# Crystals with the Heusler structure: elastic constants C12

For 12 crystals with the Heusler structure, we calculate the elastic constants C12 with LDA, running the calculations in SIESTA, and collect the results in the table below. One column, the mean atomic mass, stands apart: the formula determines it, not the calculations.

| crystal | C12 (GPa) | mean atomic mass (u) |
|---|---|---|
| AlRu2W | 283.66 | 103 |
| AlRu2Mo | 234.31 | 81 |
| MgGaNi2 | 144.14 | 53 |
| HfAlCu2 | 143.50 | 83 |
| LiGa2Ru | 128.61 | 62 |
| LiIn2Rh | 100.93 | 85 |
| Li2CdSi | 55.29 | 39 |
| NaLi2Pb | 21.38 | 61 |
| CsNa2P | 12.61 | 52 |
| CsNa2As | 11.62 | 63 |
| CsNa2Sb | 10.57 | 75 |
| CsNa2Bi | 9.88 | 97 |

This set of crystals reveals no clear connection between the elastic constant C12 and the mean atomic mass. Among the crystals, 3 contain aluminium. Their mean elastic constant C12 is 220.49 GPa, against 55.00 GPa for all the others. MgGaNi2 and HfAlCu2 have nearly the same elastic constant C12, 144.14 GPa and 143.50 GPa, but clearly different mean atomic masses, 53 u and 83 u. In the series CsNa2P 12.61 GPa, CsNa2As 11.62 GPa, CsNa2Sb 10.57 GPa, CsNa2Bi 9.88 GPa, only one element changes, moving down a group of the periodic table, and the elastic constant C12 falls at every step.